Data set on crystals that contain selenium: formation energy and volume per atom

Calculated values of formation energy and volume per atom are given for 15 crystals that contain selenium. All calculations were carried out in GPAW 26.7.0 at the PBE+D3(BJ) level.

```
crystal              formation energy (eV/atom)  volume per atom (Å³)
Re2Mo2Se3S5 (Pm)                          −0.60                17.832
Hf3SnSe3S5 (Cm)                           −1.24                23.029
Ta2NiSe5 (Cmcm)                           −0.71                21.227
Ta2Nb2Se7S (Cm)                           −0.85                21.056
ReMo3Se4S4 (P-6m2)                        −0.69                18.456
TeSe3 (P3_121)                             0.01                26.033
Nb3VSe4S4 (P-3m1)                         −0.96                19.019
Sn2SeS3 (P2_1/m)                          −0.51                23.195
HfTaSe4 (C2/m)                            −1.04                22.426
AlGaIn2Se2S2 (Pm)                         −0.62                25.238
HfPtSe2S2 (Pm)                            −0.89                20.974
TaSn2Se2S4 (P-3m1)                        −0.63                22.139
ZrTeSe (P6_3mc)                           −1.00                26.738
Bi3Sb3Te4Se2 (P3m1)                       −0.17                30.717
ZrSe2 (Pa-3)                              −1.07                23.655
```

Of the crystals listed, Bi3Sb3Te4Se2 has the largest volume per atom, 30.717 Å³, and Re2Mo2Se3S5 has the smallest volume per atom, 17.832 Å³. The volumes per atom and formation energies in the table show no consistent connection. A comparison of Sn2SeS3 and ZrSe2 shows that a similar volume per atom (23.195 Å³, 23.655 Å³) does not imply a similar formation energy (−0.51 eV/atom, −1.07 eV/atom).